This table contains the change in volume per atom and distance to the site's neighbours of 15 point defects in crystals that contain sulfur. All values were obtained from calculations with PBE+D3(BJ) in the unnamed plane-wave code.

```
crystal,crystal structure,defect,change in volume (%),mean distance to neighbours (Å)
Sb2TeSeS,P2/m,12.5% Hg,-1.0,3.101
Ta2NiS5,Cmcm,25% La,5.3,2.975
Ga2In2Se3S,P3m1,"Pb-doped, +1% biaxial strain in the (0001) plane, cell of 32 atoms",0.9,2.836
Sn2Se3S,P3m1,12.5% Bi,1.3,2.834
WS2,P6_3/mmc,"6.25% Br, +2.4% biaxial strain in the (0001) plane",0.7,2.652
W2SeS3,P-3m1,16.7% As,0.4,2.631
Ga3InSe3S,P3m1,16.7% Cd,0.7,2.612
SnSeS,P-3m1,"12.5% Ta, −0.8% biaxial strain in the (0001) plane",-0.2,2.546
SnS2,CdI2 type,"25% Ga, +1.6% biaxial strain in the (0001) plane",-7.6,2.514
NbSbS4,P-6m2,25% W,-0.6,2.444
WMoSe2S2,Pm,"V-doped, cell of 24 atoms",-1.0,2.414
GeSeS,P3m1,25% P,-0.6,2.409
Pd2Te2SeS,P3m1,"N-doped, cell of 36 atoms",-1.8,2.216
Zr3Se4S2,P-3m1,"N-doped, cell of 36 atoms",-2.0,2.075
WMoS2O2,P-6m2,"Al-doped, −1% biaxial strain in the (0001) plane, cell of 24 atoms",-1.4,2.037
```

In most cases, a larger change in volume per atom is accompanied by a larger distance to the site's neighbours. The tendency does not hold for Ga3InSe3S with 16.7% Cd and Sb2TeSeS with 12.5% Hg. The change in volume per atom is 0.7 % for Ga3InSe3S with 16.7% Cd and −1.0 % for Sb2TeSeS with 12.5% Hg, but the distance to the site's neighbours of Ga3InSe3S with 16.7% Cd, 2.612 Å, is smaller than the 3.101 Å of Sb2TeSeS with 12.5% Hg. Another case of this kind concerns GeSeS with 25% P and SnS2 with 25% Ga. Of the two, GeSeS with 25% P has the larger change in volume per atom, −0.6 % as opposed to −7.6 %, whereas its distance to the site's neighbours is smaller: 2.409 Å against 2.514 Å for SnS2 with 25% Ga.